**Crystals of three elements and their minimum direct gap, minimum optical phonon frequency and volume per atom**

For 13 crystals of three elements we ran vdW-DF-C09 calculations in SIESTA 5.4.2. The table shows the resulting minimum direct gap, minimum optical phonon frequency and volume per atom. The mean atomic mass in the table is not a calculated result. It follows directly from the formula.

```
crystal                     minimum direct gap (eV)  min. optical phonon at Γ (cm⁻¹)  volume per atom (Å³)  mean atomic mass (u)
LiAlO2 (R-3m)                                 6.265                              280                 8.227                  16.5
MgZn2O3 (I-4m2)                               1.528                              110                11.961                  33.8
NaAgO2 (C2/m)                                 0.862                              165                12.746                  40.7
GeSiC2 (P-6m2)                                1.363                               49                14.731                  31.2
TiBrN (Pmmn)                                  0.544                               74                17.581                  47.3
HfPtSi (half-Heusler)                         2.106                              187                18.538                 133.9
AlGa2P3 (Imm2)                                1.965                               97                20.759                  43.2
Ga3AlAs4 (P-43m)                              0.660                               67                23.377                  67.0
LiLaBr4 (R-3m)                                1.941                              −51                26.987                  77.6
KCdCl3 (cubic perovskite)                     2.398                               19                27.640                  51.6
CsCdCl3 (cubic perovskite)                    2.125                               41                28.429                  70.3
AlGa2Sb3 (Imm2)                               0.342                               52                29.476                  88.6
Cs2BrF (P4/mbm)                               4.365                               16                32.340                  91.2
```

On the whole, a higher minimum optical phonon frequency goes with a smaller volume per atom in this table. Expect some exceptions. An example that breaks the pattern: AlGa2P3 (minimum optical phonon frequency 97 cm⁻¹, volume per atom 20.759 Å³) and GeSiC2 (minimum optical phonon frequency 49 cm⁻¹, volume per atom 14.731 Å³). Although the minimum optical phonon frequency of AlGa2P3 is higher, its volume per atom is larger. The 3 crystals that contain oxygen have a mean minimum optical phonon frequency of 185 cm⁻¹. For the others the mean is 55 cm⁻¹.

A word on reading the table: frequencies listed as negative are really imaginary. Their presence tells us that this form of the structure is not stable.